### Table of minimum direct gaps for crystals of space group Cmcm

Calculations with HSE06@PBE in GPAW gave the minimum direct gaps shown here for 11 crystals of space group Cmcm. Lattice parameters and atomic positions come from an earlier relaxation with r2SCAN. The mean atomic mass derives from the composition alone and was not part of the calculations.

```
crystal,mean atomic mass (u),minimum direct gap (eV)
NaBH4,6.3,7.900
NaBCl4,29.3,7.282
CaHf2O5,59.6,6.451
BaCaZr2O6,45.6,5.327
C,12.0,4.655
NaNbO3,32.8,3.642
CsPbI3,144.2,3.045
KAuSe,105.0,2.985
TlPbI3,158.5,2.782
TlBr,142.1,2.736
TlGeI3,131.5,2.403
```

Across the table, the minimum direct gap ranges from 2.403 eV for TlGeI3 to 7.900 eV for NaBH4. A larger minimum direct gap mostly goes with a lower mean atomic mass in this set. Against the trend, CaHf2O5, although its minimum direct gap (6.451 eV) is larger than that of C (4.655 eV), has a mean atomic mass of 59.6 u, which is higher than the 12.0 u of C. Minimum direct gap: 3.045 eV (CsPbI3) against 2.403 eV (TlGeI3). Mean atomic mass: 144.2 u (CsPbI3) against 131.5 u (TlGeI3). Here too the minimum direct gap of CsPbI3 is larger and its mean atomic mass is higher, contrary to the tendency.